**Table of density, effective hole mass, band gap and mean nearest-neighbour distance: crystals that contain oxygen**

The density, effective hole mass, band gap and mean nearest-neighbour distance below were calculated for 11 crystals that contain oxygen with r2SCAN+rVV10, using VASP.

```
crystal            density (g/cm³)  hole mass (mₑ)  band gap (eV)  mean nearest-neighbour distance (Å)
Sn8TeO7 (Cm)                 5.482             0.8          1.106                                 2.17
Ge3Sn5O8 (Cm)                5.948             1.1          1.676                                 2.05
MgZrGe2O5 (P3m1)             4.190             4.1          1.279                                 2.02
LaScAl2O6 (P-3m1)            4.707             1.7          3.996                                 1.93
GeSnO2 (P4mm)                6.047             1.1          0.677                                 2.11
LaHfNO2 (Pmma)               8.678             0.6          1.668                                 2.15
BaSc2B2O7 (R32)              2.828             2.5          4.464                                 1.62
YAlO3 (P3m1)                 4.548             1.3          3.564                                 1.96
Sn3O4 (P2_1/c)               6.171             2.5          2.041                                 2.07
CaLi2GeO4 (I-42m)            3.669             2.1          4.863                                 1.90
HfTiPb2O6 (Fm-3m)            9.507             0.5          2.796                                 2.14
```

The mean nearest-neighbour distance is mostly larger where the density is higher. Against this tendency, the density of Sn3O4 exceeds that of Sn8TeO7 (6.171 g/cm³ against 5.482 g/cm³), while its mean nearest-neighbour distance is smaller: 2.07 Å against 2.17 Å. The highest density belongs to HfTiPb2O6 (9.507 g/cm³), the lowest to BaSc2B2O7 (2.828 g/cm³). These calculations do not show whether all of these crystals can be made. Some exist only on paper.